Calculated distance to the site's neighbours and change in volume per atom for arsenic-doped crystals

For 10 arsenic-doped crystals, the distance to the site's neighbours and change in volume per atom were calculated with SevenNet-l3i5, using SevenNet 0.13.0, and the results are collected in the following table.

| crystal | crystal structure | defect | mean distance to neighbours (Å) | change in volume (%) |
|---|---|---|---|---|
| BaMn2P2 | I4/mmm | As-doped, cell of 25 atoms | 2.37 | 0.985 |
| Pb4Se3S | P4/mmm | As-doped, cell of 32 atoms | 3.05 | -0.591 |
| Si5C | P3m1 | As-doped, cell of 24 atoms | 2.39 | -0.140 |
| SrSi2 | P4_332 | As-doped, cell of 24 atoms | 2.50 | 0.704 |
| Ga2O3 | C2/m | As-doped, cell of 30 atoms | 2.00 | 2.850 |
| MgTe2 | Pa-3 | As-doped, cell of 24 atoms | 2.72 | -1.653 |
| Si7Sn | I-42m | As-doped, cell of 32 atoms | 2.50 | -1.463 |
| In5AgSe4S4 | P-42m | As-doped, cell of 28 atoms | 2.62 | -1.065 |
| GaPO4 | I-4 | As-doped, cell of 30 atoms | 1.71 | 1.739 |
| CaGaGe | P6_3/mmc | As-doped, cell of 36 atoms | 2.60 | 0.179 |

A tendency can be seen in the table: a larger distance to the site's neighbours mostly comes with a smaller change in volume per atom. As-doped Pb4Se3S and As-doped Si7Sn form an exception: with distance to the site's neighbours values of 3.05 Å and 2.50 Å, the change in volume per atom of As-doped Pb4Se3S (-0.591 %) is larger than that of As-doped Si7Sn (-1.463 %). Separating the 3 crystals that contain gallium from the others gives mean changes in volume per atom of 1.589 % and -0.460 %, respectively.